Computed density of states near the Fermi level and volume per atom of selected crystals that contain ruthenium

This entry collects calculated values of the density of states near the Fermi level and volume per atom for 14 crystals that contain ruthenium. All calculations were carried out in VASP 6.6.1 at the r2SCAN level.

```
crystal,DOS within 0.2 eV of the Fermi level (states/eV per atom),volume per atom (Å³)
Ni3Ru (Cu3Au type),1.691,11.278
Pt3Ru5 (P-6m2),1.080,14.265
TiRu2CN2 (I4/mmm),1.039,9.872
PtRu7 (Fmm2),0.848,13.744
Ir3Ru7 (P-6m2),0.840,13.787
TaRuWMo (F-43m),0.695,15.653
Ta2CuRu (Cmmm),0.637,15.355
RuC2 (Pmmn),0.615,9.623
GdRu2Si2 (I4/mmm),0.463,16.779
MnRuSn4 (I422),0.427,19.904
Ta2CuRu (P4mm),0.424,15.374
Pd3Pt2RuSi3 (Pm),0.386,14.467
Ru3WSi2 (P4/mmm),0.334,13.129
SrRuO3 (I4/mcm),0.246,12.189
```

- The values of the density of states near the Fermi level and of the volume per atom appear largely unrelated in the present selection.
- Although the density of states near the Fermi level of MnRuSn4 (0.427 states/eV per atom) is close to that of Ta2CuRu (P4mm) (0.424 states/eV per atom), their volume per atom values, 19.904 Å³ and 15.374 Å³, are distinctly different.
- The volume per atom ranges from 9.623 Å³ for RuC2 to 19.904 Å³ for MnRuSn4.